# Calculated gap between filled and empty levels and outward shift of the neighbours of point defects in crystals that contain oxygen

This table gives gap between filled and empty levels and outward shift of the neighbours for 8 point defects in crystals that contain oxygen. The values are not measured. They were calculated with PBEsol, using the unnamed plane-wave code.

```
crystal	crystal structure	defect	gap between filled and empty levels (eV)	mean outward shift of neighbours (Å)
GaCuW2O8	P2	Cu-on-W antisite (6-fold site), cell of 24 atoms	0.0	0.080
KZn2BBr2O3	R32	B vacancy, cell of 35 atoms	0.1	0.063
MgZnO2	Cmmm	O vacancy (site 2 of 2), cell of 31 atoms	1.9	-0.109
HfTiO4	P2_1	Ti vacancy, cell of 23 atoms	0.0	0.188
Hf2N2O	C2/m	Hf vacancy (next to 4 N and 2 O), cell of 29 atoms	0.4	0.212
AlInO3	P6_3/mmc	Al-on-In antisite, cell of 40 atoms	2.2	-0.176
HfTiPb2O6	P4mm	Hf vacancy, cell of 39 atoms	0.8	0.148
CaGa2O4	spinel	Ga vacancy, cell of 27 atoms	0.0	0.283
```

As a rule of thumb for this table, the larger the outward shift of the neighbours, the smaller the gap between filled and empty levels. Not every pair of crystals follows it. The tendency does not hold for the Hf vacancy in Hf2N2O and the Cu-on-W antisite in GaCuW2O8. For the Hf vacancy in Hf2N2O, the outward shift of the neighbours is 0.212 Å and the gap between filled and empty levels is 0.4 eV. For the Cu-on-W antisite in GaCuW2O8, they are 0.080 Å and 0.0 eV. So the Hf vacancy in Hf2N2O has the larger outward shift of the neighbours but the larger gap between filled and empty levels.